The table lists the lattice parameter a and formation energy of 9 crystals of space group Pa-3 that contain sulfur, which we calculate with PBEsol in Quantum ESPRESSO. Unlike the other columns, the mean atomic mass results from the formula alone.

```
crystal  mean atomic mass (u)  a (Å)  formation energy (eV/atom)
SiS2                       31   5.69                       -0.29
SnS2O6                     31   8.00                       -1.32
VS2                        38   5.75                       -0.69
MnS2                       40   5.44                       -0.62
FeS2                       40   5.32                       -0.73
CuS2                       43   5.70                       -0.20
RuS2                       55   5.58                       -0.72
CdS2                       59   6.29                       -0.38
IrS2                       85   5.67                       -0.44
```

We find no clear connection between the mean atomic mass and the lattice parameter a here.